### Maximum atomic spin moment and density of states near the Fermi level of crystals that contain nickel

This table lists the maximum atomic spin moment and density of states near the Fermi level of 13 crystals that contain nickel. All values were calculated with PBE in Quantum ESPRESSO.

```json
[
  {"crystal": "Ni2H", "structure": "R-3m", "max. spin moment of an atom (μB)": 0.2, "DOS within 0.2 eV of the Fermi level (states/eV per atom)": 1.17},
  {"crystal": "FeNiPtRe", "structure": "Pmmm", "max. spin moment of an atom (μB)": 2.2, "DOS within 0.2 eV of the Fermi level (states/eV per atom)": 1.26},
  {"crystal": "Fe2Co2Ni", "structure": "C2/m", "max. spin moment of an atom (μB)": 2.7, "DOS within 0.2 eV of the Fermi level (states/eV per atom)": 0.91},
  {"crystal": "Fe2Ni3", "structure": "Immm", "max. spin moment of an atom (μB)": 2.7, "DOS within 0.2 eV of the Fermi level (states/eV per atom)": 0.86},
  {"crystal": "Ni2Pt", "structure": "P2_1/m", "max. spin moment of an atom (μB)": 0.8, "DOS within 0.2 eV of the Fermi level (states/eV per atom)": 1.57},
  {"crystal": "MnFe2Ni2", "structure": "I4mm", "max. spin moment of an atom (μB)": 2.4, "DOS within 0.2 eV of the Fermi level (states/eV per atom)": 1.25},
  {"crystal": "FeCoNiPd", "structure": "Pmmm", "max. spin moment of an atom (μB)": 2.9, "DOS within 0.2 eV of the Fermi level (states/eV per atom)": 0.77},
  {"crystal": "Fe2NiCu", "structure": "P4/mmm", "max. spin moment of an atom (μB)": 2.7, "DOS within 0.2 eV of the Fermi level (states/eV per atom)": 0.73},
  {"crystal": "FeCo2Ni", "structure": "P4mm", "max. spin moment of an atom (μB)": 2.7, "DOS within 0.2 eV of the Fermi level (states/eV per atom)": 0.84},
  {"crystal": "FeCo2Ni2", "structure": "I4/mmm", "max. spin moment of an atom (μB)": 2.6, "DOS within 0.2 eV of the Fermi level (states/eV per atom)": 1.10},
  {"crystal": "Fe2Ni3Pt3", "structure": "Cmmm", "max. spin moment of an atom (μB)": 3.2, "DOS within 0.2 eV of the Fermi level (states/eV per atom)": 0.79},
  {"crystal": "Mn3Co2Ni", "structure": "P-3m1", "max. spin moment of an atom (μB)": 3.1, "DOS within 0.2 eV of the Fermi level (states/eV per atom)": 0.72},
  {"crystal": "MnFeNi2", "structure": "P4mm", "max. spin moment of an atom (μB)": 2.4, "DOS within 0.2 eV of the Fermi level (states/eV per atom)": 1.31}
]
```

As a rule, the density of states near the Fermi level is lower where the maximum atomic spin moment is larger. This is a tendency, not a strict law. MnFeNi2 and Ni2H go against this tendency. MnFeNi2 has the larger maximum atomic spin moment of the two (2.4 μB against 0.2 μB), yet its density of states near the Fermi level (1.31 states/eV per atom) is higher than that of Ni2H (1.17 states/eV per atom). The 5 crystals that contain cobalt have a mean density of states near the Fermi level of 0.87 states/eV per atom. The others have a mean of 1.12 states/eV per atom. Of the crystals listed, Ni2Pt has the highest density of states near the Fermi level (1.57 states/eV per atom) and Mn3Co2Ni the lowest (0.72 states/eV per atom).